Band gap and electron affinity for a set of films that contain lead

The following values of the band gap and electron affinity refer to 15 films that contain lead and were obtained from HSEsol calculations performed with VASP 6.6.1. The calculations start from structures that had already been relaxed at the PBEsol level.

```
crystal              crystal structure                     film  band gap (eV)  electron affinity (eV)
PbF2(001)                   P2_12_12_1                    8.0 Å           5.71                   1.716
Ca6Pb4S5F10(11-20)                   –  10 Å, Pb at the surface           3.07                   2.458
PbS(001)                     rock salt                    5.9 Å           2.21                   2.647
Pb2SeS(100)                     Pmn2_1                    4.3 Å           2.25                   3.050
CdPbTeSe(11-20)                   P3m1                    6.9 Å           2.17                   3.258
Pb3SeS2(010)                      Immm                   12.0 Å           1.52                   3.295
SnPb2S3(010)                      Immm                    8.8 Å           1.00                   3.435
PbSe(110)                    rock salt                    8.6 Å           1.59                   3.534
Pb5Te4Se(11-20)                   R-3m                    9.0 Å           1.29                   3.831
SnPbSeS(11-20)                     R3m                    6.3 Å           0.59                   3.917
Si3PbC4(11-20)                    P3m1                    8.1 Å           0.79                   3.924
Cd3Ge5Pb2N10(11-20)                  –   8 Å, Pb at the surface           1.43                   3.971
PbTe(010)                            –   8 Å, Te at the surface           0.93                   4.116
Pb2TeS(010)                          –    8 Å, S at the surface           0.96                   4.197
Pb4TeSe3(100)                     C2/m                   21.4 Å           0.93                   4.486
```

The band gap and the electron affinity tend to move in opposite directions: where the band gap is larger, the electron affinity is mostly smaller. Pb2TeS(010) and SnPbSeS(11-20) illustrate that the relation is not strict: Pb2TeS(010) has the larger band gap of the two (0.96 eV against 0.59 eV), yet the larger electron affinity (4.197 eV against 3.917 eV). The largest band gap in the table belongs to PbF2(001) (5.71 eV), the smallest to SnPbSeS(11-20) (0.59 eV).